In the table below, 7 crystals of space group P6_3/mmc are listed together with their densities of states near the Fermi level, which were calculated with rev-vdW-DF2 using CP2K. The structures used here were obtained beforehand by relaxation with r2SCAN. The mean atomic mass in the table is not a result of the calculations but follows from the formula.

| crystal | DOS within 0.2 eV of the Fermi level (states/eV per atom) | mean atomic mass (u) |
|---|---|---|
| MoB2 | 0.217 | 39.2 |
| CaCuP | 0.160 | 44.9 |
| Nb2PC | 0.323 | 57.2 |
| ReB2 | 0.209 | 69.3 |
| OsB2 | 0.333 | 70.6 |
| IrB2 | 0.400 | 71.3 |
| Zr2SnC | 0.397 | 78.3 |

The highest density of states near the Fermi level in the table is found for IrB2 (0.400 states/eV per atom), the lowest for CaCuP (0.160 states/eV per atom). Crystals with a higher mean atomic mass mostly have a higher density of states near the Fermi level as well.

CaCuP and MoB2 run against this tendency. Although CaCuP has the higher mean atomic mass (44.9 u, compared with 39.2 u for MoB2), its density of states near the Fermi level of 0.160 states/eV per atom is lower than the 0.217 states/eV per atom of MoB2. A similar mean atomic mass does not imply a similar density of states near the Fermi level: ReB2 and OsB2, at 69.3 u and 70.6 u, have a density of states near the Fermi level of 0.209 states/eV per atom and 0.333 states/eV per atom respectively.